Calculated outward shift of the neighbours, maximum shift of a host atom and defect formation energy of magnesium vacancies

The table below lists the outward shift of the neighbours, maximum shift of a host atom and defect formation energy of 9 magnesium vacancies, as I calculated them with r2SCAN in VASP.

```
crystal     crystal structure                                      defect  mean outward shift of neighbours (Å)  max. shift of a host atom (Å)  defect formation energy (eV)
Mg2CdHgTe4                 Pm  Mg vacancy (site 1 of 2), cell of 31 atoms                                -0.193                           0.29                           4.0
MgCO3                    R-3c                Mg vacancy, cell of 39 atoms                                 0.124                           0.14                          10.2
MgS                 rock salt                Mg vacancy, cell of 53 atoms                                 0.068                           0.07                           6.0
Mg5Te3Se2                C2/m  Mg vacancy (site 3 of 3), cell of 39 atoms                                 0.068                           0.12                           3.5
MgCdTe2                  P3m1                Mg vacancy, cell of 35 atoms                                -0.126                           0.26                           4.2
Mg3ZnO4                  Cmmm  Mg vacancy (site 1 of 2), cell of 31 atoms                                 0.146                           0.15                           7.9
Mg5ZnO6                  C2/m  Mg vacancy (site 1 of 3), cell of 23 atoms                                 0.119                           0.14                           8.9
MgRuSn4                I4/mcm                Mg vacancy, cell of 23 atoms                                -0.067                           0.11                           0.7
MgScGaO4                 Imma                Mg vacancy, cell of 27 atoms                                 0.164                           0.20                           9.5
```

I find that a higher defect formation energy usually goes with a larger outward shift of the neighbours here. I note the Mg vacancy in Mg2CdHgTe4 and the Mg vacancy in MgRuSn4 as one departure from the rule. The defect formation energy of the Mg vacancy in Mg2CdHgTe4 (4.0 eV) is higher than that of the Mg vacancy in MgRuSn4 (0.7 eV), and still its outward shift of the neighbours, -0.193 Å, is smaller than -0.067 Å. The same break occurs between the Mg vacancy in MgCdTe2 and the Mg vacancy in Mg5Te3Se2, too. In my data the Mg vacancy in MgCdTe2 has a defect formation energy of 4.2 eV and the Mg vacancy in Mg5Te3Se2 one of 3.5 eV, so the defect formation energy of the Mg vacancy in MgCdTe2 is higher. Even so, the outward shift of the neighbours of the Mg vacancy in MgCdTe2 comes out at -0.126 Å, which is smaller than the 0.068 Å of the Mg vacancy in Mg5Te3Se2.